## Crystals of three elements compared by c-axis phonon-limited resistivity at 300 K and longitudinal speed of sound

The c-axis phonon-limited resistivity at 300 K and longitudinal speed of sound of 15 crystals of three elements were calculated with PBEsol, using the unnamed plane-wave code, and are collected in the table.

```
crystal            c-axis phonon-limited resistivity at 300 K (μΩ cm)  longitudinal speed of sound (km/s)
TiAl2Cu (P-6m2)                                                  95.3                               6.803
BaCuSn3 (I4mm)                                                   75.9                               3.550
TiTaGe2 (P4/mmm)                                                 41.0                               4.895
Hf2CO (P-3m1)                                                    29.1                               5.446
VWN (R3m)                                                        27.6                               6.015
Al2WMo5 (P-4m2)                                                  22.1                               6.516
TaNbC2 (R-3m)                                                    19.3                               7.460
NiAgIr2 (P4/mmm)                                                 16.3                               4.838
HfTiC2 (I4_1/amd)                                                15.6                               7.287
NiPtGe (P4/nmm)                                                  14.5                               4.439
Al2CuRh3 (P4/mmm)                                                12.0                               6.176
W2SiC (P-6m2)                                                    11.7                               6.281
NbAlRh2 (P4/mmm)                                                 10.1                               6.335
WMoC (P3m1)                                                       8.7                               6.376
AlWC2 (P-6m2)                                                     8.0                               6.700
```

No clear link between the longitudinal speed of sound and the c-axis phonon-limited resistivity at 300 K can be seen here. The highest longitudinal speed of sound belongs to TaNbC2 (7.460 km/s) and the lowest to BaCuSn3 (3.550 km/s).

For the 6 crystals that contain carbon, the mean longitudinal speed of sound is 6.592 km/s. The remaining crystals give 5.507 km/s. Compare TiAl2Cu and AlWC2: the longitudinal speed of sound is 6.803 km/s and 6.700 km/s, practically the same, but the c-axis phonon-limited resistivity at 300 K is 95.3 μΩ cm and 8.0 μΩ cm.